Survey of transverse speed of sound and elastic constant C13 in crystals that contain potassium

We ran PET-OMat-S calculations in UPET 0.3.1 for 19 crystals that contain potassium. The table gives the resulting transverse speed of sound and elastic constant C13 for each of them.

| crystal | structure | transverse speed of sound (km/s) | C13 (GPa) |
|---|---|---|---|
| K2RuMoO6 | P4/mmm | 4.5 | 69.2 |
| K2WSnO6 | P4/mmm | 4.0 | 58.7 |
| KAlC2O6 | R-3 | 3.8 | 32.9 |
| K3TaBi2O9 | P4/mmm | 3.5 | 17.2 |
| K3Bi2SbO9 | P4/mmm | 3.5 | 8.7 |
| KMgP | P4/nmm | 3.1 | 16.6 |
| KAsS2 | R-3m | 3.0 | 26.4 |
| KSbSO2 | P4mm | 2.8 | 29.6 |
| KV2SbO8 | R-3 | 2.8 | -5.4 |
| KIrS2 | P-3m1 | 2.6 | 35.8 |
| KLiSe | P4/nmm | 2.3 | 15.6 |
| KLi6Sc | R-3m | 2.1 | 6.9 |
| KMgSb | P4/nmm | 2.1 | 12.6 |
| K4CuP2 | R-3m | 2.1 | 8.3 |
| K4SeS | R-3m | 2.0 | 13.4 |
| K4CdP2 | R-3m | 1.9 | 8.6 |
| K4CdAsP | R3m | 1.8 | 8.1 |
| K2CdCl4 | I4/mmm | 1.7 | 13.9 |
| K4CdAs2 | R-3m | 1.7 | 7.5 |

Sorting the table by transverse speed of sound shows that the elastic constant C13 mostly increases along with it, in the sense that a higher transverse speed of sound tends to go with a higher elastic constant C13. Compare KV2SbO8 with K2CdCl4: the transverse speed of sound is higher for KV2SbO8 (2.8 km/s against 1.7 km/s), while the elastic constant C13 is lower (-5.4 GPa against 13.9 GPa).